Unnamed-code calculations with HSE06 provided the band gaps of the 16 crystals of two elements in the table. The structures used here had been relaxed previously with a separate method, r2SCAN+rVV10. Unlike the other columns, the mean atomic mass is obtained directly from the formula and not from the calculations.

| crystal | band gap (eV) | mean atomic mass (u) |
|---|---|---|
| MoSe3 (Cmcm) | 0.00 | 83.22 |
| VTe2 (CdI2 type) | 0.00 | 102.05 |
| NiSe2 (Pa-3) | 0.00 | 72.21 |
| NiSe2 (CdI2 type) | 0.00 | 72.21 |
| SiTe2 (CdI2 type) | 0.00 | 94.43 |
| MoSe2 (Pa-3) | 0.00 | 84.63 |
| MnS2 (R-3m) | 0.51 | 39.69 |
| VSe2 (P6_3/mmc) | 0.63 | 69.63 |
| Te2C (rutile) | 1.12 | 89.07 |
| ZnS (Cmcm) | 1.26 | 48.72 |
| GeO (P4/nmm) | 1.45 | 44.31 |
| MoSe2 (P-6m2) | 1.49 | 84.63 |
| GeS (Pnma) | 1.69 | 52.34 |
| BeC2 (rutile) | 2.67 | 11.01 |
| CO2 (Cmce) | 8.44 | 14.67 |
| CO2 (Pa-3) | 8.73 | 14.67 |

Crystals with a larger band gap generally have a lower mean atomic mass. Although MoSe2 (P-6m2) has a larger band gap than MnS2 (1.49 eV and 0.51 eV), its mean atomic mass of 84.63 u is higher than the 39.69 u of MnS2. For the 3 crystals that contain oxygen, the band gap averages 6.21 eV. The remaining crystals average 0.72 eV.